Notes on crystals that contain chlorine: formation energy, effective electron mass and volume per atom

We look at 9 crystals that contain chlorine in this table. The formation energy, effective electron mass and volume per atom were calculated with PBE, using Quantum ESPRESSO.

| crystal | formation energy (eV/atom) | electron mass (mₑ) | volume per atom (Å³) |
|---|---|---|---|
| Cs2SnI3Cl3 (R3m) | -1.2965 | 0.4 | 43.03 |
| CsPbICl2 (P4/mmm) | -1.4159 | 0.2 | 42.62 |
| Cs4Br3Cl (Cmmm) | -1.8762 | 0.3 | 40.93 |
| Cs2BrCl (P4mm) | -1.9057 | 0.3 | 39.59 |
| Cs2HgPdI3Cl3 (Fmm2) | -1.0497 | 1.1 | 39.24 |
| CsRbClF (P4mm) | -2.2953 | 0.5 | 35.65 |
| Rb2BrCl (P4mm) | -1.8564 | 0.4 | 34.44 |
| La2Te2BrCl (Pmc2_1) | -1.9019 | 0.5 | 29.80 |
| K3Mo2Cl9 (P6_3/mmc) | -1.4147 | 2.3 | 27.95 |

K3Mo2Cl9 has the largest effective electron mass in the table, at 2.3 mₑ. CsPbICl2 has the smallest effective electron mass, at 0.2 mₑ. Compare the effective electron mass with the volume per atom. On the whole, a larger effective electron mass comes with a smaller volume per atom. Compare Cs2SnI3Cl3 with Cs4Br3Cl. The effective electron mass is 0.4 mₑ for Cs2SnI3Cl3 and 0.3 mₑ for Cs4Br3Cl. By the tendency, you would expect the opposite of what we find: the volume per atom of Cs2SnI3Cl3 is larger, 43.03 Å³ against 40.93 Å³. Among the crystals that contain caesium, 6 in all, the mean effective electron mass is 0.5 mₑ. Among the others it is 1.1 mₑ.

The method PBE usually gives volumes slightly larger than measured, so its densities come out slightly too low.